## Calculated Fermi velocities of crystals of space group P-6m2

The table lists the Fermi velocities of 8 crystals of space group P-6m2, as calculated at the PBEsol level with Elk 10.4.9. The calculations were based on structures relaxed in advance with r2SCAN. The column for the mean atomic mass is given by the formula and does not depend on the calculations.

| crystal | mean Fermi velocity (×10⁵ m/s) | mean atomic mass (u) |
|---|---|---|
| TiTaSi2 | 6.33 | 71 |
| BaAlSi | 4.36 | 64 |
| Au2PdSn | 7.03 | 155 |
| Cu2AgSn | 9.33 | 88 |
| HfMoN2 | 2.36 | 76 |
| AgAu2Sn | 7.56 | 155 |
| Cu2AuSn | 9.33 | 111 |
| TiMoN2 | 2.48 | 43 |

Where the mean atomic mass is higher, the Fermi velocity is mostly higher too. Au2PdSn goes against this: its mean atomic mass is higher than that of Cu2AgSn (155 u against 88 u), yet its Fermi velocity is lower (7.03 ×10⁵ m/s against 9.33 ×10⁵ m/s). Averaged over the 4 crystals that contain tin, the Fermi velocity is 8.31 ×10⁵ m/s. For the remaining crystals, the average is 3.88 ×10⁵ m/s.